Calculations with optB86b-vdW in VASP gave the maximum atomic spin moments shown here. The table contains 11 crystals that contain manganese. Before these calculations, all structures were relaxed with PBEsol. No calculation was needed for the mean atomic mass. The formula determines it.

<table>
<tr><th>crystal</th><th>mean atomic mass (u)</th><th>max. spin moment of an atom (μB)</th></tr>
<tr><td>BaMnSb2 (I4/mmm)</td><td>108.95</td><td>3.56</td></tr>
<tr><td>MnCdPI (Cm)</td><td>81.31</td><td>3.22</td></tr>
<tr><td>MnCu2SnS4 (I-42m)</td><td>53.62</td><td>3.98</td></tr>
<tr><td>MgMnGe (P4/nmm)</td><td>50.62</td><td>1.99</td></tr>
<tr><td>YNb3Mn3Ge6 (P6mm)</td><td>74.48</td><td>2.04</td></tr>
<tr><td>RbMnF3 (cubic perovskite)</td><td>39.48</td><td>4.47</td></tr>
<tr><td>Ca2Ti2MnO8 (C2/m)</td><td>27.60</td><td>2.68</td></tr>
<tr><td>MnCd2S3 (I-4m2)</td><td>62.66</td><td>4.00</td></tr>
<tr><td>Mn3CuN (P-4m2)</td><td>48.47</td><td>2.43</td></tr>
<tr><td>MnO2 (rutile)</td><td>28.98</td><td>2.67</td></tr>
<tr><td>Mn2CoGe (F-43m)</td><td>60.36</td><td>2.62</td></tr>
</table>

These data show no clear dependence of the mean atomic mass on the maximum atomic spin moment. The mean maximum atomic spin moment is 2.22 μB for the 3 crystals that contain germanium. It is 3.38 μB for the remaining crystals. The maximum atomic spin moment ranges from 1.99 μB for MgMnGe to 4.47 μB for RbMnF3.